## Table of net spin moment per atom and formation energy for crystals that contain niobium

For 12 crystals that contain niobium I ran PBEsol calculations in VASP to get the net spin moment per atom and formation energy. The values are in the table. The mean atomic mass is not a result of the calculations. It follows from the formula.

| crystal | structure | net moment per atom (μB) | formation energy (eV/atom) | mean atomic mass (u) |
|---|---|---|---|---|
| NbV3O8 | C2/m | 0.33 | -2.5382 | 31.1 |
| TiNb2VO8 | Immm | 0.20 | -2.7570 | 34.4 |
| TiNb2VO8 | Pmmm | 0.16 | -2.7146 | 34.4 |
| ZrHfTiNbO8 | Pm | 0.08 | -3.2062 | 44.9 |
| NbCoNiSi2 | I-4m2 | 0.05 | -0.6336 | 53.3 |
| HfNbVIrO8 | Pmmm | 0.10 | -2.3658 | 53.5 |
| TiNbAl2Co8 | R3m | 0.45 | -0.2543 | 55.5 |
| Nb2VC | P6_3/mmc | 0.36 | -0.1721 | 62.2 |
| NbMnCo3Cu3 | P-4m2 | 0.62 | 0.0341 | 64.4 |
| NbZn2Fe | P4/mmm | 0.60 | 0.0019 | 69.9 |
| BaNbMnAs2 | I-4m2 | 0.40 | -0.6552 | 87.0 |
| NbCoSb | half-Heusler | 0.53 | 0.5181 | 91.2 |

I see a tendency for the net spin moment per atom to be larger where the formation energy is higher. Compare NbCoNiSi2 and TiNb2VO8 (Immm). The formation energy of NbCoNiSi2 is higher (-0.6336 eV/atom against -2.7570 eV/atom), and still its net spin moment per atom is smaller (0.05 μB against 0.20 μB). Of all rows, NbMnCo3Cu3 shows the largest net spin moment per atom, at 0.62 μB. The smallest net spin moment per atom belongs to NbCoNiSi2, at 0.05 μB.